# Crystals that contain carbon: calculated density, estimated Vickers hardness and volume per atom

We calculate the density, estimated Vickers hardness and volume per atom of 19 crystals that contain carbon with SevenNet-0, using SevenNet 0.13.0, and collect the results in the table below.

| crystal | structure | density (g/cm³) | estimated Vickers hardness (GPa) | volume per atom (Å³) |
|---|---|---|---|---|
| GeC7 | P-43m | 4.816 | 31.57 | 6.75 |
| SiC | P6_3mc | 3.172 | 18.49 | 10.50 |
| Si7GeC8 | P3m1 | 3.539 | 18.08 | 10.71 |
| SiC | zinc blende | 3.173 | 17.99 | 10.49 |
| Si7SnC8 | Pm | 3.803 | 16.96 | 11.23 |
| Si5SnC6 | C2 | 4.027 | 16.68 | 11.38 |
| Si7SnC8 | P3m1 | 3.811 | 16.50 | 11.20 |
| Si5SnC6 | P3m1 | 3.992 | 15.53 | 11.48 |
| AlC2N | P222_1 | 3.301 | 14.54 | 8.18 |
| SnC | zinc blende | 6.601 | 11.09 | 16.44 |
| Si7C | P-4m2 | 2.513 | 6.27 | 17.23 |
| Si9C | I-4 | 2.435 | 5.93 | 18.05 |
| Si8Ge5C | R3m | 3.564 | 4.99 | 19.96 |
| Si7Ge4C | Cm | 3.557 | 4.80 | 19.42 |
| Si5Sn2C | Cmm2 | 3.954 | 4.61 | 20.46 |
| Si5Sn2C | P-42m | 4.032 | 3.76 | 20.07 |
| Si3Ge8Sn6C3 | Pm | 5.302 | 2.82 | 22.13 |
| Si5Ge8Sn6C | Pm | 4.880 | 2.72 | 24.60 |
| Si2Sn2C | R3m | 4.871 | 2.26 | 20.84 |

Of all entries, GeC7 shows the highest estimated Vickers hardness (31.57 GPa) and Si2Sn2C the lowest (2.26 GPa). You can see a tendency for the estimated Vickers hardness to be lower where the volume per atom is larger. Compare Si7SnC8 (Pm) and AlC2N: the volume per atom is 11.23 Å³ for Si7SnC8 (Pm) and 8.18 Å³ for AlC2N, while the estimated Vickers hardness is 16.96 GPa and 14.54 GPa. So Si7SnC8 (Pm) has the larger volume per atom but a higher estimated Vickers hardness.